### Band gaps for a set of crystals with the cubic perovskite structure

Here we give the band gaps of 7 crystals with the cubic perovskite structure. The values come from AM05 calculations in Quantum ESPRESSO 7.5. The structures used here come from an earlier relaxation with PBE. Unlike the other columns, the mean atomic mass follows directly from the formula.

| crystal | mean atomic mass (u) | band gap (eV) |
|---|---|---|
| YAlO3 | 32.78 | 2.79 |
| SrZrO3 | 45.37 | 3.24 |
| BaZrO3 | 55.31 | 3.08 |
| CsPbF3 | 79.42 | 2.90 |
| CsPbCl3 | 89.29 | 2.15 |
| CsPbBr3 | 115.96 | 1.76 |
| CsPbI3 | 144.16 | 1.46 |

Crystals with a larger band gap mostly have a lower mean atomic mass. There are exceptions. Compare BaZrO3 and YAlO3: band gap 3.08 eV and 2.79 eV, mean atomic mass 55.31 u and 32.78 u. Here the crystal with the larger band gap has the higher mean atomic mass, against the trend. The mean band gap is 2.07 eV for the 4 crystals that contain lead, and 3.04 eV for the rest.